Calculations with PBE in SIESTA gave the density of states near the Fermi level and Fermi velocity of 12 crystals that contain nickel shown in the table. Structure relaxation was carried out with LDA prior to the calculations reported here. Mean atomic masses are obtained from the formulas and are independent of the calculations.

| crystal | DOS within 0.2 eV of the Fermi level (states/eV per atom) | mean Fermi velocity (×10⁵ m/s) | mean atomic mass (u) |
|---|---|---|---|
| NiPtSi2 (P4mm) | 0.2 | 5.838 | 77.49 |
| NiCu3 (R-3m) | 0.5 | 5.610 | 62.33 |
| TiNiCu (I4mm) | 0.5 | 3.632 | 56.70 |
| NiRu (C2/m) | 1.1 | 3.366 | 79.88 |
| CoNiB2 (P4/mmm) | 0.5 | 3.361 | 34.81 |
| NbNiSi (half-Heusler) | 0.9 | 3.205 | 59.89 |
| FeNi3 (Cu3Au type) | 0.7 | 3.165 | 57.98 |
| MnNi (R-3m) | 1.6 | 2.880 | 56.82 |
| Fe2CoNi (Pmmm) | 1.2 | 2.767 | 57.33 |
| FeNi (CsCl type) | 1.5 | 2.760 | 57.27 |
| NiMoSi (half-Heusler) | 1.2 | 2.124 | 60.91 |
| VNiSi (half-Heusler) | 1.3 | 1.461 | 45.91 |

Among the crystals listed, Fermi velocity is highest for NiPtSi2 and lowest for VNiSi, with 5.838 ×10⁵ m/s and 1.461 ×10⁵ m/s respectively. A higher density of states near the Fermi level mostly goes with a lower Fermi velocity. MnNi and NiMoSi do not follow this tendency. The density of states near the Fermi level of MnNi is higher (1.6 states/eV per atom vs. 1.2 states/eV per atom), yet its Fermi velocity is higher than that of NiMoSi (2.880 ×10⁵ m/s vs. 2.124 ×10⁵ m/s). Likewise, NiRu (density of states near the Fermi level 1.1 states/eV per atom, Fermi velocity 3.366 ×10⁵ m/s) and FeNi3 (density of states near the Fermi level 0.7 states/eV per atom, Fermi velocity 3.165 ×10⁵ m/s) do not follow the tendency: NiRu has the higher density of states near the Fermi level, but its Fermi velocity is higher.